## Calculated mean nearest-neighbour distance, Young's modulus and longitudinal speed of sound of crystals that contain carbon

For each of 11 crystals that contain carbon, the table gives mean nearest-neighbour distance, Young's modulus and longitudinal speed of sound. The values come from calculations with SevenNet-l3i5, carried out in SevenNet 0.13.0.

```
crystal              mean nearest-neighbour distance (Å)  Young's modulus (GPa)  longitudinal speed of sound (km/s)
HfNbAlC (P3m1)                                    2.3968                    179                               5.420
HfNbSiC (R3m)                                     2.3546                    210                               5.664
Hf2TaC2N (P-3m1)                                  2.2667                    354                               5.801
TiTa2Nb5C4 (P3m1)                                 2.1897                    210                               5.829
Nb5Al2C3 (R-3m)                                   2.3353                    207                               6.667
Zr2CO (R-3m)                                      2.3176                    209                               6.705
W2MoC3 (Cm)                                       2.1966                    456                               6.886
Ti3Nb3Al2C4 (P-3m1)                               2.2708                    221                               7.321
TiTaNbC3 (Imm2)                                   2.2089                    447                               7.716
Nb2BC (R-3m)                                      2.2649                    400                               8.293
TiAl4C4 (P-3m1)                                   2.0156                    270                               9.713
```

Across the table, the longitudinal speed of sound ranges from 5.420 km/s for HfNbAlC to 9.713 km/s for TiAl4C4. The table shows a tendency for the longitudinal speed of sound to be lower in crystals whose mean nearest-neighbour distance is larger. Against the trend, Ti3Nb3Al2C4, although its mean nearest-neighbour distance (2.2708 Å) is larger than that of TiTa2Nb5C4 (2.1897 Å), has a longitudinal speed of sound of 7.321 km/s, which is higher than the 5.829 km/s of TiTa2Nb5C4. Among the 3 crystals that contain hafnium, the longitudinal speed of sound averages 5.628 km/s. The other crystals average 7.391 km/s.